**Calculated work function and density of states near the Fermi level for films with (001) faces that contain palladium**

Below, the work function and density of states near the Fermi level of 10 films with (001) faces that contain palladium are shown. These values were obtained from PBE calculations in Quantum ESPRESSO.

| crystal | crystal structure | film | work function (eV) | DOS within 0.2 eV of the Fermi level (states/eV per atom) |
|---|---|---|---|---|
| PdBiSb(001) | P-1 | 6.3 Å | 3.897 | 0.51 |
| Al2Pd3Ge(001) | – | 7 Å, Ge at the surface | 4.426 | 0.33 |
| AlPd(001) | – | 7 Å, Al at the surface | 4.433 | 0.32 |
| PdSb2(001) | Pa-3 | 13.1 Å | 4.468 | 0.34 |
| NiPd(001) | Pmmn | 16.2 Å | 4.635 | 1.71 |
| PdSbS(001) | P2_13 | 6.3 Å | 4.784 | 0.51 |
| Pd3Pt2(001) | Immm | 13.9 Å | 4.907 | 2.08 |
| PdRh2(001) | – | 12 Å, Pd at the surface | 4.960 | 1.73 |
| PdTeSe(001) | C2/m | 11.5 Å | 5.072 | 0.52 |
| Pd(001) | fcc | 9.9 Å | 5.083 | 2.18 |

On the whole, the density of states near the Fermi level is higher in crystals whose work function is larger. The trend is not without exceptions. One exception is AlPd(001) compared with PdBiSb(001): AlPd(001) has the larger work function of the two (4.433 eV against 3.897 eV), yet its density of states near the Fermi level is lower (0.32 states/eV per atom against 0.51 states/eV per atom).

A further exception is given by PdTeSe(001) and Pd3Pt2(001). The work function of PdTeSe(001) is larger, 5.072 eV compared with 4.907 eV. Its density of states near the Fermi level, however, is lower: 0.52 states/eV per atom for PdTeSe(001), 2.08 states/eV per atom for Pd3Pt2(001). At the top of the range in density of states near the Fermi level stands Pd(001), with 2.18 states/eV per atom. At the bottom stands AlPd(001), with 0.32 states/eV per atom. If only the 3 crystals that contain antimony are taken, the mean density of states near the Fermi level is 0.45 states/eV per atom. For the others, the mean is 1.27 states/eV per atom.